The table below lists the density of states near the Fermi level and net spin moment per atom of 6 films that contain titanium, calculated with AM05 in SIESTA 5.4.2. The crystal structures had been relaxed with PBE before these calculations.

```
crystal        crystal structure                     film  DOS within 0.2 eV of the Fermi level (states/eV per atom)  net moment per atom (μB)
TiFeB2(100)               Pmn2_1                    9.1 Å                                                       0.61                     0.167
TiVO4(100)                  Cmmm                   13.0 Å                                                       0.30                     0.167
Ti4AlSi3(001)                  –  10 Å, Al at the surface                                                       0.82                     0.144
Ti4Si3Sn(001)                  –  10 Å, Sn at the surface                                                       0.62                     0.111
Ti4PtSi3(001)                  –  10 Å, Pt at the surface                                                       0.94                     0.073
Ti2CuSi(010)                   –   7 Å, Cu at the surface                                                       1.09                     0.001
```

Crystals with a larger net spin moment per atom mostly have a lower density of states near the Fermi level, though not in every case. Compare Ti4AlSi3(001) with Ti4Si3Sn(001). The net spin moment per atom of Ti4AlSi3(001) is larger (0.144 μB against 0.111 μB), yet its density of states near the Fermi level (0.82 states/eV per atom) is higher than that of Ti4Si3Sn(001) (0.62 states/eV per atom).